## Results for crystals of space group I4/mmm: Fermi velocity and c-axis product of resistivity and mean free path

Quantum ESPRESSO was used with PBEsol to calculate the Fermi velocity and c-axis product of resistivity and mean free path of 16 crystals of space group I4/mmm. The table gives the results. The mean atomic mass was worked out from the formula. The calculations did not produce it.

```
crystal,mean Fermi velocity (×10⁵ m/s),mean atomic mass (u),c-axis product of resistivity and mean free path (×10⁻¹⁶ Ω m²)
Pt2Si,10.56,139.41,6.23
Pt2Ge,10.39,154.26,6.73
Nb2W,5.46,123.22,6.83
Pt2Sn,10.48,169.62,7.62
Ta2CuRh,4.57,132.09,7.75
Ta2CuRu,4.75,131.63,8.06
CuAg2,10.58,93.10,8.37
Fe2NiPt,4.46,91.37,8.62
TiNbAl2,3.96,48.68,8.83
TaMo2,7.95,124.28,9.41
Hf2Pd,4.90,154.47,12.19
TiAl2,4.47,33.94,13.60
ZrGa3,7.35,75.10,16.12
Ti2Cd,2.92,69.38,23.53
TiIn2,3.80,92.50,28.46
NbAl3,2.94,43.46,61.98
```

Where the Fermi velocity is higher, the c-axis product of resistivity and mean free path is mostly smaller. Check TaMo2 and Ta2CuRh for yourself. TaMo2 has the higher Fermi velocity (7.95 ×10⁵ m/s, against 4.57 ×10⁵ m/s for Ta2CuRh), yet its c-axis product of resistivity and mean free path (9.41 ×10⁻¹⁶ Ω m²) is larger than that of Ta2CuRh (7.75 ×10⁻¹⁶ Ω m²). 3 crystals in the table contain aluminium. Their mean c-axis product of resistivity and mean free path is 28.14 ×10⁻¹⁶ Ω m². The others average 11.53 ×10⁻¹⁶ Ω m².